The following table holds calculated distance to the site's neighbours, substitution energy and change in volume per atom for 9 mercury-doped crystals. The calculations used PBEsol and were run in VASP.

```
crystal    crystal structure                                                                defect  mean distance to neighbours (Å)  substitution energy (eV)  change in volume (%)
SrAg4BiSb                R3m                                            Hg-doped, cell of 28 atoms                            3.157                      0.47                   0.6
Al3Sb2As                P3m1                                            Hg-doped, cell of 24 atoms                            2.715                      1.00                   0.8
K2NaGaAs2               C2/c                                            Hg-doped, cell of 24 atoms                            2.732                      1.26                   1.4
Al2AsP                   R3m  Hg-doped, +4.5% biaxial strain in the (0001) plane, cell of 28 atoms                            2.609                      1.74                  -0.1
GaAlAs2                 P3m1  Hg-doped, −0.8% biaxial strain in the (0001) plane, cell of 36 atoms                            2.581                      1.81                   0.9
AlGaInP3                P3m1                                            Hg-doped, cell of 36 atoms                            2.516                      2.02                   0.9
Al2InN3                 P3m1                                            Hg-doped, cell of 36 atoms                            2.269                      6.27                   2.8
AlGaO3                   R-3                                            Hg-doped, cell of 40 atoms                            2.235                      6.43                   2.8
Al3GaO6                   R3                                            Hg-doped, cell of 40 atoms                            2.228                      6.58                   2.7
```

The substitution energy and the distance to the site's neighbours mostly move in opposite directions: crystals with a higher substitution energy usually show a smaller distance to the site's neighbours. Hg-doped K2NaGaAs2 and Hg-doped Al3Sb2As depart from this pattern. The substitution energy is higher for Hg-doped K2NaGaAs2 (1.26 eV) than for Hg-doped Al3Sb2As (1.00 eV), yet the distance to the site's neighbours of Hg-doped K2NaGaAs2, at 2.732 Å, is larger than the 2.715 Å found for Hg-doped Al3Sb2As. The distance to the site's neighbours ranges from 2.228 Å for Hg-doped Al3GaO6 to 3.157 Å for Hg-doped SrAg4BiSb. The defects are neutral, and their energies refer to atoms exchanged with the pure elements.